## Minimum direct gaps across crystals with the rock-salt structure

I ran 15 crystals with the rock-salt structure through PySCF 2.15.1 at the PBE0 level. The table gives their minimum direct gaps. All crystal structures come from an earlier relaxation with PBEsol. The mean atomic mass only depends on the formula. It isn't one of the calculated values.

| crystal | mean atomic mass (u) | minimum direct gap (eV) |
|---|---|---|
| NaF | 20.99 | 9.2 |
| NaCl | 29.22 | 7.3 |
| CaS | 36.07 | 5.2 |
| CuCl | 49.50 | 3.8 |
| NaBr | 51.45 | 6.0 |
| RbF | 52.23 | 8.6 |
| CaSe | 59.52 | 4.8 |
| CsF | 75.95 | 8.2 |
| SrSe | 83.30 | 4.6 |
| SrTe | 107.61 | 4.0 |
| BaSe | 108.15 | 3.8 |
| TlCl | 119.91 | 3.6 |
| BaTe | 132.47 | 3.3 |
| TlBr | 142.14 | 3.2 |
| TlI | 165.64 | 3.0 |

For minimum direct gap, NaF is at the top with 9.2 eV. TlI is at the bottom with 3.0 eV. There is a rough inverse trend. A larger minimum direct gap mostly comes with a lower mean atomic mass. It doesn't hold for every pair. CsF has a minimum direct gap of 8.2 eV and CuCl one of 3.8 eV. Still, the mean atomic mass of CsF (75.95 u) is higher than that of CuCl (49.50 u). Look at TlCl 3.6 eV, TlBr 3.2 eV, TlI 3.0 eV. One element goes down its group, and the minimum direct gap goes down every time. I split the table. The 3 crystals that contain fluorine average 8.7 eV in minimum direct gap. The remaining ones average 4.4 eV.